Volume per atom, formation energy and net spin moment per atom for a set of crystals of three elements

Calculated with r2SCAN in VASP, the volume per atom, formation energy and net spin moment per atom of 12 crystals of three elements are collected in the table below.

| crystal | volume per atom (Å³) | formation energy (eV/atom) | net moment per atom (μB) |
|---|---|---|---|
| Mn2ZnO4 (I4_1/a) | 10.7 | −2.00 | 1.14 |
| TaVO4 (Pmmm) | 11.1 | −2.84 | 0.31 |
| Co6NiPt (Pmm2) | 11.4 | −0.04 | 1.50 |
| Ta2CuO6 (P4_2/mnm) | 11.4 | −2.56 | 0.11 |
| Mn3GaCo4 (I4/mmm) | 11.5 | −0.18 | 1.55 |
| CdFe2O4 (I4_1/amd) | 11.8 | −1.53 | 0.00 |
| Fe3Ni4Ir2 (Fmm2) | 12.0 | −0.04 | 1.46 |
| ZrMnO3 (R3c) | 12.1 | −3.03 | 0.00 |
| ZrMnO3 (R-3) | 12.2 | −3.01 | 0.00 |
| Fe2PtSn (F-43m) | 15.0 | −0.12 | 1.42 |
| MnCdSe2 (P-3m1) | 21.8 | −0.75 | 1.25 |
| Cr3NiBi4 (P-3m1) | 22.6 | 0.10 | 1.35 |

The 6 crystals that contain oxygen have a mean net spin moment per atom of 0.26 μB. The others average 1.42 μB. As a general tendency, a higher formation energy goes with a larger net spin moment per atom in this table. One exception: Cr3NiBi4 has the higher formation energy (0.10 eV/atom against −0.18 eV/atom for Mn3GaCo4), yet its net spin moment per atom (1.35 μB) is smaller than that of Mn3GaCo4 (1.55 μB). Another departure from the trend involves CdFe2O4 and TaVO4. Although the formation energy of CdFe2O4 is higher (−1.53 eV/atom versus −2.84 eV/atom), its net spin moment per atom of 0.00 μB is smaller than the value of 0.31 μB for TaVO4.